## Data set: maximum zone-centre phonon frequency without LO shift, band gap and minimum optical phonon frequency of crystals of space group P-3m1

SIESTA was used with vdW-DF-cx to calculate the maximum zone-centre phonon frequency without LO shift, band gap and minimum optical phonon frequency of the 8 crystals of space group P-3m1 tabulated below.

```
crystal,"max. phonon at Γ, no LO shift (cm⁻¹)",band gap (eV),min. optical phonon at Γ (cm⁻¹)
YI,205.17,0.000,36.2
AlIn2As3,214.14,0.000,53.3
YBr,229.27,0.000,38.2
AlIn2P3,260.01,0.000,84.8
GaInCu2O4,718.04,0.375,35.4
AlIn2N3,604.12,0.975,114.1
ScGaCu2O4,737.07,1.006,41.8
K2PdC2,1813.18,1.520,51.6
```

On the whole, maximum zone-centre phonon frequency without LO shift and band gap rise together: where the maximum zone-centre phonon frequency without LO shift is higher, the band gap tends to be larger as well. One counter-example is GaInCu2O4, whose maximum zone-centre phonon frequency without LO shift of 718.04 cm⁻¹ is higher than the 604.12 cm⁻¹ of AlIn2N3. Even so, its band gap is smaller, at 0.375 eV compared with 0.975 eV.